# Results for crystals of space group P-6: lattice parameter a and density

For 6 crystals of space group P-6, the lattice parameter a and density were calculated with TPSS using VASP. The results are given in the table below.

```
crystal     a (Å)  density (g/cm³)
Ta2NbN3    5.2250             11.9
Ta2WN3     5.1894             14.3
ZrMoN2     5.2809              7.6
TaNb2V3N6  5.0915              7.8
ZrWN2      5.2810             10.6
ZrCrN2     5.1357              6.5
```

The data gave no indication that the density and the lattice parameter a were related. Averaged over the 3 crystals that contain tantalum, the lattice parameter a was 5.1686 Å, whereas the average over the rest was 5.2325 Å. Replacing one element by the next one down its group increased the lattice parameter a at every step: ZrCrN2 5.1357 Å, ZrMoN2 5.2809 Å, ZrWN2 5.2810 Å.